### Crystals that contain gallium and their density, Young's modulus, bulk modulus and mean nearest-neighbour distance

Each row of the table is one of 10 crystals that contain gallium. The columns give the density, Young's modulus, bulk modulus and mean nearest-neighbour distance from MACE-MPA-0 calculations. MACE was used for all of them.

| crystal | structure | density (g/cm³) | Young's modulus (GPa) | bulk modulus (GPa) | mean nearest-neighbour distance (Å) |
|---|---|---|---|---|---|
| ZnAl2Ga2CdO8 | C2/m | 5.462 | 198.5 | 178 | 1.9003 |
| AlGaCu2O4 | P312 | 5.495 | 165.1 | 149 | 1.8991 |
| Ti3Al2Ga | P2/m | 4.632 | 178.6 | 124 | 2.7960 |
| LiGaNi3Cu3 | Amm2 | 7.851 | 122.3 | 120 | 2.5180 |
| Li3AlGaInO6 | Cm | 4.697 | 174.7 | 115 | 2.0121 |
| YSc2Ga4InN8 | I-4m2 | 5.154 | 98.8 | 111 | 2.0403 |
| ScZrGa2 | Pmmm | 6.079 | 126.3 | 91 | 2.9486 |
| GaIn2AsP2 | P3m1 | 4.692 | 71.2 | 63 | 2.5035 |
| Al2Ga3InSb4As2 | C2 | 6.066 | 42.7 | 48 | 2.7499 |
| Al2GaIn3Sb6 | P-4m2 | 5.053 | 53.4 | 46 | 2.7389 |

LiGaNi3Cu3 has the highest density here, 7.851 g/cm³. Ti3Al2Ga has the lowest, 4.632 g/cm³. For these crystals, the Young's modulus and the density appear unrelated.